Calculated values (r2SCAN+D4, VASP) of the ionisation energy and minimum direct gap are tabulated for 10 films that contain phosphorus. The crystal structures had been relaxed beforehand with PBE.

| crystal | crystal structure | film | ionisation energy (eV) | minimum direct gap (eV) |
|---|---|---|---|---|
| Al4SbAs2P(11-20) | – | 8 Å, Sb at the surface | 5.4 | 1.51 |
| Al2AsP(110) | – | 8 Å, As at the surface | 5.8 | 1.99 |
| Al5As2P3(100) | – | 8 Å, As at the surface | 5.9 | 1.71 |
| Al2SbP(110) | – | 8 Å, Sb at the surface | 4.6 | 0.69 |
| Al8BiSbAs4P2(11-20) | – | 8 Å, Bi at the surface | 5.2 | 1.47 |
| GaInAsP(11-20) | P3m1 | 8.3 Å | 5.5 | 1.71 |
| Al5SbAsP3(100) | – | 8 Å, Sb at the surface | 5.7 | 1.53 |
| AlP(110) | – | 8 Å, P at the surface | 6.1 | 2.11 |
| Al2PN(110) | – | 8 Å, N at the surface | 5.1 | 1.01 |
| AlB2P3(110) | Cmc2_1 | 15.5 Å | 5.2 | 1.69 |

The ionisation energy and the minimum direct gap tend to increase together. Al4SbAs2P(11-20) and AlB2P3(110) run against this. Al4SbAs2P(11-20) has the higher ionisation energy (5.4 eV against 5.2 eV), but its minimum direct gap, 1.51 eV, is smaller than the 1.69 eV of AlB2P3(110). The highest ionisation energy in the table is found for AlP(110) (6.1 eV), the lowest for Al2SbP(110) (4.6 eV).